### Table of band gaps for crystals that contain beryllium

I calculated the band gaps of 7 crystals that contain beryllium with PBE, using GPAW with local orbitals, and the values are collected in the table below. The structures themselves come from an earlier relaxation with PBEsol. Keep in mind that the mean atomic mass is not a computed result. It is fixed by the composition.

| crystal | mean atomic mass (u) | band gap (eV) |
|---|---|---|
| MnBe3Au3Hg (R3) | 109.2 | 0.00 |
| MnBe3AgAu3 (R3) | 97.6 | 0.00 |
| LiMnBe3Au3 (R3) | 85.0 | 0.00 |
| Be4Te3S (P-43m) | 56.4 | 2.78 |
| Be2TeS (P-4m2) | 44.4 | 3.03 |
| BeSiN2 (I-42d) | 16.3 | 3.54 |
| Be2C (antifluorite) | 10.0 | 2.24 |

As far as I can see, band gap tends to drop as mean atomic mass rises in this set. An exception I noticed is Be2TeS: its mean atomic mass of 44.4 u is above the 10.0 u of Be2C, but its band gap, 3.03 eV, is larger than the 2.24 eV I get for Be2C.